# A data brief on films that contain silver: density of states near the Fermi level, work function and net spin moment per atom

We calculated the density of states near the Fermi level, work function and net spin moment per atom of 6 films that contain silver with PBE, using SIESTA 5.4.2. The results are summarized in the table. The structures used here come from an earlier relaxation with PBEsol.

```
crystal          crystal structure                     film  DOS within 0.2 eV of the Fermi level (states/eV per atom)  work function (eV)  net moment per atom (μB)
NiAg(110)                CsCl type                   12.7 Å                                                        1.4                 4.5                       0.2
CoAgIr(100)                   Imm2                    6.7 Å                                                        1.2                 4.0                       0.9
CoAg(11-20)                WC type                    9.3 Å                                                        1.1                 4.0                       0.9
CoNiAg4Sn2(100)                  –   9 Å, Co at the surface                                                        0.8                 4.4                       0.2
TiAg2Au(110)                P4/mmm                    9.5 Å                                                        0.7                 4.2                       0.3
Ta5Co9Ag6(0001)                  –  10 Å, Ag at the surface                                                        0.7                 4.9                       0.1
```

On the whole, the net spin moment per atom and the work function move in opposite directions: a larger net spin moment per atom mostly goes with a smaller work function.